# Maximum zone-centre phonon frequency without LO shift, formation energy, lattice parameter a and c-axis lattice thermal conductivity at 300 K of crystals of space group P3m1

Table of maximum zone-centre phonon frequency without LO shift, formation energy, lattice parameter a and c-axis lattice thermal conductivity at 300 K for 6 crystals of space group P3m1. The calculations were done in the unnamed code with r2SCAN.

```
crystal	max. phonon at Γ, no LO shift (cm⁻¹)	formation energy (eV/atom)	a (Å)	c-axis lattice thermal conductivity at 300 K (W/(m K))
GaIn5N6	668.31	-0.1460	3.49	37
SiGe2Sn3	339.21	0.0708	4.31	35
GaIn5P6	362.05	-0.3714	4.11	34
SiGe2Pb3	290.43	0.2873	4.46	20
GaIn5As6	248.47	-0.3743	4.26	14
GaIn5Sb6	200.47	-0.2136	4.58	9
```

Roughly speaking, c-axis lattice thermal conductivity at 300 K follows maximum zone-centre phonon frequency without LO shift: a higher maximum zone-centre phonon frequency without LO shift mostly goes with a higher c-axis lattice thermal conductivity at 300 K. Not every pair follows it. For GaIn5P6 the maximum zone-centre phonon frequency without LO shift is 362.05 cm⁻¹ and for SiGe2Sn3 it is 339.21 cm⁻¹, but the c-axis lattice thermal conductivity at 300 K of GaIn5P6 (34 W/(m K)) is lower than that of SiGe2Sn3 (35 W/(m K)).